### Computed surface energy, mean nearest-neighbour distance and band gap for a set of films with (010) faces that contain sulfur

Listed below are the surface energy, mean nearest-neighbour distance and band gap of 15 films with (010) faces that contain sulfur, each of them calculated at the PBEsol level with VASP 6.6.1.

\begin{tabular}{lrrrrr}
\hline
crystal & crystal structure & film & surface energy (J/m²) & mean nearest-neighbour distance (Å) & band gap (eV) \\
\hline
Li2ScBiS4(010) & C2/m & 9.4 Å & 0.75 & 2.48 & 1.210 \\
InS(010) & Pnnm & 21.4 Å & 0.78 & 2.54 & 0.000 \\
BiSI(010) & Pnma & 4.2 Å & 0.22 & 2.73 & 2.289 \\
Mg2Zn2Te3S(010) & Cm & 10.6 Å & 0.30 & 2.49 & 2.030 \\
Pt3TeSe4S(010) & Cm & 7.6 Å & 1.04 & 2.42 & 0.000 \\
ZnCdSeS(010) & Pmc2\_1 & 21.1 Å & 0.39 & 2.41 & 1.224 \\
SnS(010) & Pnma & 10.0 Å & 0.47 & 2.54 & 0.775 \\
Zn4SeS3(010) & Cm & 7.7 Å & 0.42 & 2.28 & 2.548 \\
MgPbS2(010) & Pmmn & 17.1 Å & 0.19 & 2.62 & 1.354 \\
Pt2TeS(010) & P2\_1/m & 7.5 Å & 1.03 & 2.37 & 0.000 \\
Hg2SeS(010) & Cm & 4.3 Å & 0.14 & 2.48 & 1.458 \\
PbSnS2(010) & Amm2 & 4.1 Å & 0.29 & 2.61 & 1.296 \\
Sb4Te3S3(010) & Cm & 8.2 Å & 0.26 & 2.57 & 0.885 \\
MgCd3S4(010) & P2\_1/m & 7.6 Å & 0.72 & 2.51 & 0.517 \\
Cd3Se2S(010) & Cmc2\_1 & 11.0 Å & 0.33 & 2.53 & 1.232 \\
\hline
\end{tabular}

In most cases, a crystal whose band gap is larger than that of another has the lower surface energy of the two, though some pairs depart from this pattern. Zn4SeS3(010) runs against this tendency: its band gap of 2.548 eV is larger than that of Sb4Te3S3(010) (0.885 eV), yet its surface energy, 0.42 J/m², is higher than the 0.26 J/m² found for Sb4Te3S3(010). Although the band gap of Li2ScBiS4(010) (1.210 eV) is almost identical to that of Cd3Se2S(010) (1.232 eV), the two differ markedly in surface energy, with 0.75 J/m² against 0.33 J/m².